# Computed mean nearest-neighbour distance and density for crystals that contain germanium

This table gives calculated values, not measured ones: the mean nearest-neighbour distance and density of 17 crystals that contain germanium, obtained with PBEsol in VASP.

```json
[
  {"crystal": "Ge2SnTe3 (Immm)", "mean nearest-neighbour distance (Å)": 2.97, "density (g/cm³)": 6.5},
  {"crystal": "Ge5Te2S3 (R-3m)", "mean nearest-neighbour distance (Å)": 2.76, "density (g/cm³)": 5.5},
  {"crystal": "TiGe2 (I4/mmm)", "mean nearest-neighbour distance (Å)": 2.75, "density (g/cm³)": 6.4},
  {"crystal": "HfGe (Cmcm)", "mean nearest-neighbour distance (Å)": 2.64, "density (g/cm³)": 11.8},
  {"crystal": "Zr2SiGe3 (Cm)", "mean nearest-neighbour distance (Å)": 2.64, "density (g/cm³)": 6.8},
  {"crystal": "TiTaSi2Ge2 (F222)", "mean nearest-neighbour distance (Å)": 2.57, "density (g/cm³)": 8.0},
  {"crystal": "LaFe2Ge2 (I4/mmm)", "mean nearest-neighbour distance (Å)": 2.50, "density (g/cm³)": 7.9},
  {"crystal": "TiGe (zinc blende)", "mean nearest-neighbour distance (Å)": 2.49, "density (g/cm³)": 4.2},
  {"crystal": "Si4GeSn3 (Cm)", "mean nearest-neighbour distance (Å)": 2.49, "density (g/cm³)": 4.4},
  {"crystal": "Si4Ge5Sn3 (P3m1)", "mean nearest-neighbour distance (Å)": 2.47, "density (g/cm³)": 4.7},
  {"crystal": "MgGeP2 (Pna2_1)", "mean nearest-neighbour distance (Å)": 2.37, "density (g/cm³)": 3.0},
  {"crystal": "Co2Ni2Si3Ge (Amm2)", "mean nearest-neighbour distance (Å)": 2.34, "density (g/cm³)": 7.1},
  {"crystal": "Co2Ni2SiGe (Pm)", "mean nearest-neighbour distance (Å)": 2.30, "density (g/cm³)": 8.6},
  {"crystal": "HfGeSn2O8 (I-4m2)", "mean nearest-neighbour distance (Å)": 1.94, "density (g/cm³)": 7.0},
  {"crystal": "KGaGeO4 (P6_3)", "mean nearest-neighbour distance (Å)": 1.93, "density (g/cm³)": 3.7},
  {"crystal": "Mg4Hf2SiGeN8 (P1)", "mean nearest-neighbour distance (Å)": 1.92, "density (g/cm³)": 5.5},
  {"crystal": "SiGeSnPbO8 (Imm2)", "mean nearest-neighbour distance (Å)": 1.87, "density (g/cm³)": 7.1}
]
```

In this table, the mean nearest-neighbour distance and the density show no clear relation.